# Crystals of space group P-6m2 that contain tin: electron mean free path at 300 K, Young's modulus and c-axis phonon-limited resistivity at 300 K

Here we compare electron mean free path at 300 K, Young's modulus and c-axis phonon-limited resistivity at 300 K for 9 crystals of space group P-6m2 that contain tin. The values come from calculations with PBEsol, run in the unnamed plane-wave code. One column is different. The mean atomic mass comes from the formula, not from the calculations.

```
crystal    electron mean free path at 300 K (nm)  Young's modulus (GPa)  c-axis phonon-limited resistivity at 300 K (μΩ cm)  mean atomic mass (u)
InNi6Sn                                     14.8                  188.9                                               11.33                 73.21
InCu2Sn                                     16.4                   89.8                                                8.06                 90.16
Ti4InSnC2                                   11.3                  252.9                                               36.98                 56.13
InCu6Sn                                     13.7                  120.0                                                5.86                 76.85
InAu2Sn                                     11.0                   62.2                                               16.93                156.87
InAg6Sn                                     14.8                   86.2                                                6.88                110.09
Ni3Cu3Sn2                                   10.8                  154.3                                                6.80                 75.52
In2Ni3Sn                                    13.5                  152.5                                                4.36                 87.40
Cu3Pd3Sn2                                    8.4                  128.3                                                9.84                 93.41
```

Ti4InSnC2 has the highest Young's modulus in the table, at 252.9 GPa. InAu2Sn has the lowest Young's modulus, at 62.2 GPa. In most cases, the Young's modulus is lower when the mean atomic mass is higher. This is a tendency, not a law. In2Ni3Sn goes against this. Its mean atomic mass is higher than that of InCu6Sn, 87.40 u against 76.85 u. Yet its Young's modulus is higher: 152.5 GPa against 120.0 GPa.